# Crystals that contain silver and their formation energy, bulk modulus, mean nearest-neighbour distance and minimum optical phonon frequency

The table holds calculated formation energy, bulk modulus, mean nearest-neighbour distance and minimum optical phonon frequency. It covers 6 crystals that contain silver. The calculations used LDA in Quantum ESPRESSO.

<table>
<tr><th>crystal</th><th>formation energy (eV/atom)</th><th>bulk modulus (GPa)</th><th>mean nearest-neighbour distance (Å)</th><th>min. optical phonon at Γ (cm⁻¹)</th></tr>
<tr><td>AgMo3 (Cu3Au type)</td><td>0.36</td><td>260</td><td>2.772</td><td>162.66</td></tr>
<tr><td>TiInAg2 (Heusler)</td><td>−0.08</td><td>135</td><td>2.800</td><td>116.00</td></tr>
<tr><td>RbAgF3 (cubic perovskite)</td><td>−2.03</td><td>82</td><td>2.307</td><td>74.82</td></tr>
<tr><td>Mg2AgSb (Heusler)</td><td>−0.15</td><td>63</td><td>2.966</td><td>67.24</td></tr>
<tr><td>YAg2 (cubic Laves)</td><td>−0.23</td><td>100</td><td>2.917</td><td>57.30</td></tr>
<tr><td>Ag3AuS2 (R32)</td><td>−0.04</td><td>70</td><td>2.318</td><td>41.66</td></tr>
</table>

The bulk modulus ranges from 63 GPa for Mg2AgSb to 260 GPa for AgMo3. In most cases a higher minimum optical phonon frequency goes with a higher bulk modulus. This is a tendency, not a law. An exception: RbAgF3 has a higher minimum optical phonon frequency than YAg2 (74.82 cm⁻¹ against 57.30 cm⁻¹). Its bulk modulus is lower all the same (82 GPa against 100 GPa).